### Computed effective electron mass, minimum direct gap and effective hole mass for crystals of three elements

For 13 crystals of three elements, the effective electron mass, minimum direct gap and effective hole mass given below were calculated with LDA in CP2K. Structural relaxation preceded these calculations and used PBE+D3(BJ).

```json
[
  {"crystal": "In2SeS (P-3m1)", "electron mass (mₑ)": 0.069, "minimum direct gap (eV)": 0.3, "hole mass (mₑ)": 0.11},
  {"crystal": "ZnCd3Se4 (I-42m)", "electron mass (mₑ)": 0.123, "minimum direct gap (eV)": 0.5, "hole mass (mₑ)": 0.19},
  {"crystal": "AlB5As6 (Amm2)", "electron mass (mₑ)": 0.144, "minimum direct gap (eV)": 0.7, "hole mass (mₑ)": 0.47},
  {"crystal": "Ga3Se2S (Cm)", "electron mass (mₑ)": 0.111, "minimum direct gap (eV)": 0.7, "hole mass (mₑ)": 0.21},
  {"crystal": "AlB5P6 (Amm2)", "electron mass (mₑ)": 0.168, "minimum direct gap (eV)": 0.8, "hole mass (mₑ)": 0.52},
  {"crystal": "Mo2Se3S (P-6m2)", "electron mass (mₑ)": 0.667, "minimum direct gap (eV)": 0.9, "hole mass (mₑ)": 1.03},
  {"crystal": "B4PN3 (Pmm2)", "electron mass (mₑ)": 0.295, "minimum direct gap (eV)": 1.2, "hole mass (mₑ)": 0.45},
  {"crystal": "MgSn5O6 (Cm)", "electron mass (mₑ)": 0.315, "minimum direct gap (eV)": 1.3, "hole mass (mₑ)": 0.84},
  {"crystal": "Hg6Si2O7 (C2/m)", "electron mass (mₑ)": 0.656, "minimum direct gap (eV)": 1.4, "hole mass (mₑ)": 0.74},
  {"crystal": "ScB7N8 (Amm2)", "electron mass (mₑ)": 1.239, "minimum direct gap (eV)": 1.6, "hole mass (mₑ)": 4.90},
  {"crystal": "TiPb9O11 (P4)", "electron mass (mₑ)": 0.449, "minimum direct gap (eV)": 1.8, "hole mass (mₑ)": 1.58},
  {"crystal": "ZrBrN (R-3m)", "electron mass (mₑ)": 0.865, "minimum direct gap (eV)": 2.0, "hole mass (mₑ)": 0.81},
  {"crystal": "Mg2PbI6 (R3m)", "electron mass (mₑ)": 0.493, "minimum direct gap (eV)": 2.7, "hole mass (mₑ)": 1.19}
]
```

- Crystals with a larger effective electron mass tend to have a larger effective hole mass as well.
- The trend does not hold for ZrBrN relative to TiPb9O11. The effective electron mass is larger for ZrBrN (0.865 mₑ) than for TiPb9O11 (0.449 mₑ), while the effective hole mass is smaller for ZrBrN (0.81 mₑ) than for TiPb9O11 (1.58 mₑ).
- Crystals that contain nitrogen, 3 in number, average 0.800 mₑ in effective electron mass, while the remainder average 0.320 mₑ.